### Minimum direct gaps of crystals that contain aluminium

Using PBEsol in PySCF 2.15.1, we calculated the minimum direct gaps of 15 crystals that contain aluminium, and the results are listed below. Before these calculations, the crystal structures were relaxed with r2SCAN. Unlike the other columns, the mean atomic mass comes straight from the formula rather than from the calculations.

| crystal | mean atomic mass (u) | minimum direct gap (eV) |
|---|---|---|
| Al2In2SbAs3 (Pm) | 78.77 | 0.319 |
| AlSb (zinc blende) | 74.37 | 1.464 |
| AlAs (P4_2/mnm) | 50.95 | 1.490 |
| YAlIn2N4 (Pmm2) | 50.19 | 0.309 |
| Al3GaIn2N6 (P3m1) | 38.70 | 0.778 |
| AlCuS2 (I-42d) | 38.66 | 1.569 |
| Al5As2P3 (I-4m2) | 37.77 | 1.496 |
| Al2BAsP2 (I-4m2) | 33.61 | 0.733 |
| YSc2AlN4 (Pmm2) | 32.73 | 0.232 |
| ScAl3Ga2N6 (C2/m) | 29.12 | 2.934 |
| AlP (zinc blende) | 28.98 | 3.152 |
| Al5InN6 (P3m1) | 27.81 | 1.506 |
| GaAl3N4 (P-43m) | 25.84 | 3.337 |
| Al5GaN6 (P3m1) | 24.06 | 3.446 |
| CaAl2C2 (P-3m1) | 23.61 | 1.893 |

A larger minimum direct gap mostly comes with a lower mean atomic mass in this table, though not in every case. Exceptions exist. Take AlAs: its minimum direct gap, 1.490 eV, is larger than that of YSc2AlN4, 0.232 eV. Yet its mean atomic mass, 50.95 u, is higher than that of YSc2AlN4, 32.73 u. Of the crystals listed, 4 contain gallium. Their mean minimum direct gap is 2.624 eV, while the others have a mean of 1.288 eV.